**Net spin moment per atom and mean nearest-neighbour distance across crystals of four elements**

The net spin moment per atom and mean nearest-neighbour distance below were calculated for 11 crystals of four elements with PBE+D3(BJ), using VASP 6.6.1.

```
crystal      structure  net moment per atom (μB)  mean nearest-neighbour distance (Å)
ZnCoAsCl            Cm                      0.00                               2.3480
VRe3Se3S5         P3m1                      0.01                               2.4080
VAlSe2O2         P-6m2                      0.07                               2.3645
Zr2VSnSe8        P-3m1                      0.09                               2.6495
Al2CuSiO6        P-3m1                      0.10                               1.8125
ScCuPCl            R3m                      0.11                               2.3710
CuSe2C2N2          P-1                      0.13                               1.4521
ZrHfVTe6          P3m1                      0.14                               2.8170
VSnSe2S2         P-6m2                      0.14                               2.5540
MnAg2SiO4        P-3m1                      0.34                               2.0493
Sr3Fe2Br2O5     I4/mmm                      0.65                               2.3060
```

No clear trend connects net spin moment per atom with mean nearest-neighbour distance in this table.